The table below covers 6 films with (111) faces that contain silver. For each one it gives the surface energy, density of states near the Fermi level and work function as I computed them with PBEsol in GPAW.

| crystal | crystal structure | film | surface energy (J/m²) | DOS within 0.2 eV of the Fermi level (states/eV per atom) | work function (eV) |
|---|---|---|---|---|---|
| TiAg3(111) | Cu3Au type | 4.7 Å | 1.1 | 1.2 | 4.42 |
| InAg3(111) | Cu3Au type | 7.2 Å | 0.8 | 0.5 | 4.51 |
| Ag(111) | fcc | 21.1 Å | 1.0 | 0.3 | 4.56 |
| Cu3Ag(111) | Cu3Au type | 8.6 Å | 1.4 | 0.3 | 4.84 |
| AgW3(111) | Cu3Au type | 4.6 Å | 2.6 | 1.4 | 4.88 |
| Ag3Pt(111) | Cu3Au type | 9.3 Å | 1.2 | 0.3 | 4.94 |

I get the highest surface energy for AgW3(111), 2.6 J/m², and the lowest surface energy for InAg3(111), 0.8 J/m². In general, the surface energy and the work function go up together here. Where the surface energy is higher, the work function tends to be larger too. One case that doesn't fit is TiAg3(111) compared with InAg3(111). The surface energy of TiAg3(111) is 1.1 J/m² and that of InAg3(111) is 0.8 J/m², but the work function of TiAg3(111) (4.42 eV) is smaller than the 4.51 eV of InAg3(111).